Results for crystals of space group R3m: maximum atomic spin moment and density of states near the Fermi level

The table below lists the maximum atomic spin moment and density of states near the Fermi level of 10 crystals of space group R3m, which I calculated with LDA in SIESTA. The geometries used here come from an earlier relaxation with PBEsol, which is a different method. One column differs from the others: the mean atomic mass is given by the formula, not by the calculations.

| crystal | mean atomic mass (u) | max. spin moment of an atom (μB) | DOS within 0.2 eV of the Fermi level (states/eV per atom) |
|---|---|---|---|
| Mn2NiAuSb2 | 102 | 4.02 | 0.318 |
| Mn2NiPdSb2 | 86 | 3.91 | 0.254 |
| HfFeNO | 66 | 2.86 | 0.518 |
| Co3PtRh | 95 | 1.68 | 1.355 |
| Co2NiRu2 | 76 | 1.59 | 1.341 |
| CoNi2Cu2 | 61 | 1.49 | 0.970 |
| HfCrNO | 65 | 1.06 | 0.425 |
| Li3Ti2Ir3B | 78 | 0.00 | 0.653 |
| Sc2CuO4 | 31 | 0.00 | 0.758 |
| Li4In2CoCu | 47 | 0.00 | 0.519 |

If I average the maximum atomic spin moment over the 4 crystals that contain nickel, I get 2.75 μB. For the rest the mean is 0.93 μB. If I compare two crystals from the table, the one with the larger maximum atomic spin moment more often than not has the higher mean atomic mass. Not every pair fits. For CoNi2Cu2 and Li3Ti2Ir3B the maximum atomic spin moment is 1.49 μB and 0.00 μB, the mean atomic mass 61 u and 78 u, so CoNi2Cu2 has the lower mean atomic mass in spite of its larger maximum atomic spin moment.